The table lists the bulk modulus, density of states near the Fermi level and Debye temperature of 14 crystals of two elements, calculated with LDA in Quantum ESPRESSO 7.5.

| crystal | bulk modulus (GPa) | DOS within 0.2 eV of the Fermi level (states/eV per atom) | elastic Debye temperature (K) |
|---|---|---|---|
| LaB6 (Pm-3m) | 188 | 0.13 | 822 |
| AlPd (CsCl type) | 184 | 0.31 | 373 |
| LiPb (CsCl type) | 41 | 0.33 | 156 |
| TaP (rock salt) | 208 | 0.65 | 366 |
| HfH2 (I4/mmm) | 164 | 0.16 | 294 |
| Mg3Sb (Cu3Au type) | 47 | 0.39 | 274 |
| MgAu (CsCl type) | 103 | 0.26 | 233 |
| ScPt2 (cubic Laves) | 218 | 0.81 | 341 |
| LaSe (rock salt) | 84 | 0.58 | 258 |
| VH2 (fluorite) | 201 | 0.44 | 823 |
| NiSi2 (fluorite) | 166 | 0.29 | 473 |
| AlNi (CsCl type) | 184 | 0.39 | 537 |
| HgTe (rock salt) | 67 | 0.54 | 166 |
| MnSi (CsCl type) | 262 | 0.90 | 669 |

Of all the entries, VH2 has the highest Debye temperature, at 823 K. The lowest is that of LiPb, at 156 K. On the whole, the bulk modulus is higher where the Debye temperature is higher. AlNi and ScPt2 go against this: AlNi has the higher Debye temperature (537 K against 341 K), yet its bulk modulus is lower (184 GPa against 218 GPa). The tendency also fails for LaB6 and TaP. Although LaB6 has the higher Debye temperature of the two (822 K, against 366 K for TaP), its bulk modulus is lower: 188 GPa as opposed to 208 GPa.